### Mean nearest-neighbour distance, density and formation energy calculated for crystals of space group P-6m2

Using SIESTA with LDA, we computed the mean nearest-neighbour distance, density and formation energy of 7 crystals of space group P-6m2. The results are listed in the table. The column with the mean atomic mass was added from the formulas and was not an output of the calculations.

| crystal | mean atomic mass (u) | mean nearest-neighbour distance (Å) | density (g/cm³) | formation energy (eV/atom) |
|---|---|---|---|---|
| Zn2PF | 45.18 | 2.2981 | 4.7 | -0.882 |
| ScNbAs2 | 71.93 | 2.6117 | 6.6 | -1.010 |
| HgPbSe2 | 141.43 | 2.7168 | 7.3 | -0.127 |
| NbSbP2Br2 | 72.74 | 2.6901 | 5.8 | -0.189 |
| NbSbP2Cl2 | 57.92 | 2.6273 | 5.0 | -0.304 |
| NbSbSe4 | 88.43 | 2.7062 | 6.4 | -0.389 |
| NbSbP2I2 | 88.40 | 2.7523 | 6.3 | -0.052 |

The density ranged from 4.7 g/cm³ for Zn2PF to 7.3 g/cm³ for HgPbSe2. I found that a higher mean atomic mass usually went together with a higher density. NbSbP2I2 and ScNbAs2 went against this. With 88.40 u, NbSbP2I2 had a higher mean atomic mass than ScNbAs2, which had 71.93 u. Even so, the density of NbSbP2I2, 6.3 g/cm³, was lower than that of ScNbAs2, 6.6 g/cm³. NbSbP2I2 was the less dense of the two despite its heavier atoms. This was because its volume per atom, 23.337 Å³, was larger than that of ScNbAs2, 18.230 Å³. The series NbSbP2Cl2 5.0 g/cm³, NbSbP2Br2 5.8 g/cm³, NbSbP2I2 6.3 g/cm³ replaced one element by the member below it in the same group, and each replacement raised the density. The 4 crystals that contain phosphorus had a mean density of 5.5 g/cm³, while the mean for the remaining crystals was 6.8 g/cm³.